**Calculated effective hole mass and band gap of crystals of four elements**

The table lists the effective hole mass and band gap of 7 crystals of four elements, calculated with mBJ in VASP. Before these calculations, the structures were relaxed with PBE. The mean atomic mass is not a result of the calculations but follows from the formula.

| crystal | structure | hole mass (mₑ) | mean atomic mass (u) | band gap (eV) |
|---|---|---|---|---|
| ZrHf2SnO8 | I-42m | 1.89 | 57.91 | 4.98 |
| Sr2HfTiO6 | Fm-3m | 1.38 | 49.76 | 3.56 |
| YAlGaN3 | Cm | 1.32 | 37.94 | 3.47 |
| ZrHf2Pb3O9 | Cmm2 | 0.74 | 80.92 | 3.25 |
| TaAlSn2O6 | P4/mmm | 0.49 | 54.13 | 1.91 |
| ZnIn6SiN8 | P3m1 | 0.41 | 55.90 | 0.69 |
| AlGa2SbP2 | P3m1 | 0.27 | 58.36 | 0.48 |

Ordered by band gap, the crystals fall in exactly the same sequence as when ordered by effective hole mass. No crystal in the table exceeds the effective hole mass of ZrHf2SnO8 (1.89 mₑ), and none falls below that of AlGa2SbP2 (0.27 mₑ).